Each row is one of 6 crystals that contain titanium, and the columns give the maximum zone-centre phonon frequency without LO shift, mean nearest-neighbour distance and bulk modulus. The numbers are calculated, using SevenNet-0 as implemented in SevenNet 0.13.0.

\begin{tabular}{lrrr}
\hline
crystal & max. phonon at Γ, no LO shift (cm⁻¹) & mean nearest-neighbour distance (Å) & bulk modulus (GPa) \\
\hline
HfTiSiGe (Pm) & 338.8 & 2.5773 & 132.9 \\
TiVSi4 (Amm2) & 364.1 & 2.5045 & 143.7 \\
Ti2V2WMo (C2/m) & 204.8 & 2.6850 & 166.8 \\
TiMoC (R3m) & 562.2 & 2.1073 & 172.6 \\
TiNb2Co8Mo (P3m1) & 333.9 & 2.4706 & 210.4 \\
Hf2TiO6 (Immm) & 658.0 & 2.1341 & 232.7 \\
\hline
\end{tabular}

The maximum zone-centre phonon frequency without LO shift spans from 204.8 cm⁻¹ for Ti2V2WMo up to 658.0 cm⁻¹ for Hf2TiO6. If you sort by maximum zone-centre phonon frequency without LO shift, the mean nearest-neighbour distance tends to drop as you go along. It is a tendency, not a strict rule. HfTiSiGe and TiNb2Co8Mo go against the trend. HfTiSiGe has the higher maximum zone-centre phonon frequency without LO shift of the two (338.8 cm⁻¹ versus 333.9 cm⁻¹), but its mean nearest-neighbour distance of 2.5773 Å is larger than the 2.4706 Å we get for TiNb2Co8Mo.